We ran PBE in GPAW 26.7.0 on 8 films with (010) faces. What came out is the ionisation energy, electron affinity and band gap you see in the table. The geometries here were relaxed with r2SCAN first. These calculations used them as they were.

```json
[
  {"crystal": "ZrGeO4(010)", "crystal structure": "Cmmm", "film": "13.4 Å", "ionisation energy (eV)": 7.288, "electron affinity (eV)": 6.0, "band gap (eV)": 1.3},
  {"crystal": "SnSiO4(010)", "crystal structure": "Cmmm", "film": "9.7 Å", "ionisation energy (eV)": 6.786, "electron affinity (eV)": 5.4, "band gap (eV)": 1.4},
  {"crystal": "Zn2SnO4(010)", "crystal structure": "Pbam", "film": "9.7 Å", "ionisation energy (eV)": 6.163, "electron affinity (eV)": 4.7, "band gap (eV)": 1.5},
  {"crystal": "Au2O3(010)", "crystal structure": "Fdd2", "film": "9.6 Å", "ionisation energy (eV)": 6.045, "electron affinity (eV)": 5.8, "band gap (eV)": 0.3},
  {"crystal": "AlAgO2(010)", "crystal structure": "Pna2_1", "film": "10.3 Å", "ionisation energy (eV)": 5.808, "electron affinity (eV)": 5.0, "band gap (eV)": 0.8},
  {"crystal": "Zn2BeSeS2(010)", "crystal structure": "Imm2", "film": "5.6 Å", "ionisation energy (eV)": 5.719, "electron affinity (eV)": 3.4, "band gap (eV)": 2.4},
  {"crystal": "MgCd2Te2Se(010)", "crystal structure": "Cm", "film": "9.0 Å", "ionisation energy (eV)": 5.634, "electron affinity (eV)": 3.8, "band gap (eV)": 1.8},
  {"crystal": "Si2Ge(010)", "crystal structure": "Imm2", "film": "11.7 Å, H-capped", "ionisation energy (eV)": 4.441, "electron affinity (eV)": 3.4, "band gap (eV)": 1.0}
]
```

- There are 5 crystals here that contain oxygen. On average their electron affinity is 5.4 eV, against 3.5 eV for the remaining ones.
- Now compare the electron affinity with the ionisation energy. A larger electron affinity mostly comes with a higher ionisation energy.
- But look at Au2O3(010) and SnSiO4(010). Au2O3(010) has the larger electron affinity, 5.8 eV against 5.4 eV. Yet its ionisation energy is lower: 6.045 eV against 6.786 eV.